### Films that contain aluminium, calculated surface energy and mean nearest-neighbour distance

The table below lists the surface energy and mean nearest-neighbour distance of 12 films that contain aluminium, calculated with SevenNet-0 in SevenNet.

| crystal | crystal structure | film | surface energy (J/m²) | mean nearest-neighbour distance (Å) |
|---|---|---|---|---|
| InAlN2(010) | Pmn2_1 | 11.8 Å | 2.705 | 1.971 |
| TiAl2(001) | Cmcm | 7.5 Å | 1.441 | 2.706 |
| AlCo(001) | P2_13 | 11.4 Å | 2.071 | 2.375 |
| AlB2N3(100) | I-4m2 | 4.1 Å | 1.860 | 1.579 |
| Al9Rh2(001) | P2_1/c | 8.6 Å | 1.023 | 2.476 |
| Sc2AlIn2N5(010) | Imm2 | 4.6 Å | 0.636 | 2.142 |
| AlBN2(11-20) | R3m | 5.7 Å | 0.609 | 1.543 |
| AlGaInAs3(11-20) | P3m1 | 6.2 Å | 0.473 | 2.483 |
| Al3As2P(100) | I-4m2 | 7.9 Å | 0.647 | 2.391 |
| Ga3AlAs4(11-20) | P3m1 | 10.0 Å | 0.503 | 2.467 |
| Al4GeO8(001) | C2/m | 7.6 Å | 1.217 | 1.798 |
| AlNiCu2(110) | F-43m | 10.1 Å | 1.374 | 2.460 |

Sorting the crystals by surface energy did not bring the mean nearest-neighbour distance into any clear order. The highest surface energy in the table was found for InAlN2(010), at 2.705 J/m². The lowest surface energy was that of AlGaInAs3(11-20), at 0.473 J/m². Averaged over the 3 crystals that contain arsenic, the surface energy was 0.541 J/m². For the remaining crystals the mean was 1.437 J/m².